Each row gives the calculated maximum atomic spin moment and defect formation energy for one of 9 hydrogen interstitials. The calculations used PBE, run in VASP 6.6.1.

| crystal | crystal structure | defect | max. spin moment of an atom (μB) | defect formation energy (eV) |
|---|---|---|---|---|
| NaH | I4/mmm | H interstitial, +1% biaxial strain in the (001) plane, cell of 33 atoms | 0.06 | 1.83 |
| Ni | fcc | H interstitial, cell of 28 atoms | 0.67 | 0.10 |
| Ga3BAs4 | P-43m | H interstitial, cell of 33 atoms | 0.27 | 0.78 |
| CuScO2 | R-3m | H interstitial, cell of 29 atoms | 0.19 | 0.93 |
| Cs3Sb2Br9 | P-3m1 | H interstitial, cell of 29 atoms | 0.30 | 1.47 |
| SnSiO4 | C222_1 | H interstitial, cell of 25 atoms | 0.35 | 0.47 |
| Ge3Sn3N8 | P-6 | H interstitial, cell of 29 atoms | 0.35 | 2.30 |
| NaLiC2 | C2 | H interstitial, cell of 25 atoms | 0.31 | 2.15 |
| RbKH2 | R-3m | H interstitial, cell of 29 atoms | 0.04 | 1.23 |

The defect formation energy ranges from 0.10 eV for the H interstitial in Ni to 2.30 eV for the H interstitial in Ge3Sn3N8. Knowing the maximum atomic spin moment of a crystal in this table says little about its defect formation energy.

The defects carry no charge. Atoms removed or added are exchanged with the pure elements.